## Table of outward shift of the neighbours and maximum shift of a host atom for point defects in crystals that contain indium

Here is what I got for 10 point defects in crystals that contain indium. The table lists their outward shift of the neighbours and maximum shift of a host atom, all calculated with PBEsol in GPAW.

| crystal | crystal structure | defect | mean outward shift of neighbours (Å) | max. shift of a host atom (Å) |
|---|---|---|---|---|
| AlIn3As3P | P3m1 | In vacancy (site 1 of 3), cell of 31 atoms | -0.297 | 0.38 |
| Ga2InAs3 | Cm | Ga vacancy (site 1 of 4), cell of 23 atoms | -0.277 | 0.39 |
| AlGaInAs3 | P3m1 | Al vacancy, cell of 23 atoms | -0.218 | 0.34 |
| InCuSe2 | I-42d | Cu-on-In antisite, cell of 32 atoms | -0.194 | 0.20 |
| GaInS2 | Pmn2_1 | Ga vacancy, cell of 31 atoms | -0.185 | 0.82 |
| InBi2SbTe6 | – | Te vacancy (site 5 of 6), sheet, cell of 19 atoms | -0.058 | 0.16 |
| Ga3In4As7 | C2 | Ga-on-As antisite (next to 1 Ga and 3 In), cell of 28 atoms | -0.028 | 0.14 |
| AlGaIn2As4 | R3m | In-on-As antisite (next to 4 In), cell of 32 atoms | 0.107 | 0.22 |
| Al2In4SbAs5 | Cm | In-on-Al antisite (next to 4 As), cell of 36 atoms | 0.133 | 0.15 |
| AlInCu2O4 | P-3m1 | In-on-Al antisite, cell of 32 atoms | 0.154 | 0.16 |

The outward shift of the neighbours and the maximum shift of a host atom run against each other fairly well: a larger outward shift of the neighbours mostly means a smaller maximum shift of a host atom, with some exceptions. I'd point to the In-on-Al antisite in AlInCu2O4 and the Ga-on-As antisite in Ga3In4As7 as one exception. The outward shift of the neighbours is 0.154 Å for the In-on-Al antisite in AlInCu2O4 and -0.028 Å for the Ga-on-As antisite in Ga3In4As7, while the maximum shift of a host atom is 0.16 Å for the In-on-Al antisite in AlInCu2O4 and 0.14 Å for the Ga-on-As antisite in Ga3In4As7, so the maximum shift of a host atom of the In-on-Al antisite in AlInCu2O4 is larger despite its larger outward shift of the neighbours. Likewise, the Ga vacancy in GaInS2 has a larger outward shift of the neighbours than the In vacancy in AlIn3As3P (-0.185 Å compared with -0.297 Å), and still its maximum shift of a host atom is larger, at 0.82 Å compared with 0.38 Å.